Computed density, mean nearest-neighbour distance and minimum direct gap for crystals of two elements

The table lists the density, mean nearest-neighbour distance and minimum direct gap of 16 crystals of two elements, calculated with vdW-DF in SIESTA.

| crystal | structure | density (g/cm³) | mean nearest-neighbour distance (Å) | minimum direct gap (eV) |
|---|---|---|---|---|
| BaF2 | fluorite | 4.8 | 2.7098 | 6.644 |
| CaF2 | Pmc2_1 | 2.9 | 2.2961 | 6.560 |
| SiO2 | I4_1/amd | 3.7 | 1.7840 | 6.072 |
| Al2O3 | R-3c | 3.8 | 1.8843 | 5.883 |
| CaF2 | P4/mmm | 3.0 | 2.4204 | 5.743 |
| SiO2 | Pbcn | 4.1 | 1.7917 | 4.967 |
| PbF2 | fluorite | 7.2 | 2.6335 | 4.602 |
| MgO | rock salt | 3.4 | 2.1531 | 4.389 |
| Al2O3 | R3m | 3.6 | 1.8959 | 4.192 |
| SiC | P6_3mc | 3.1 | 1.9131 | 3.581 |
| AsCl3 | R-3 | 2.3 | 2.3075 | 3.288 |
| TiO2 | Pbcn | 4.1 | 1.8860 | 2.578 |
| TiO2 | I4_1/amd | 3.7 | 1.9639 | 2.355 |
| HgBr2 | R-3m | 6.4 | 2.8741 | 2.032 |
| TiO2 | P4_2/mnm | 4.0 | 1.9763 | 1.754 |
| HfS2 | Pca2_1 | 6.5 | 2.5543 | 1.514 |

Within this table, the minimum direct gap cannot be read from the density.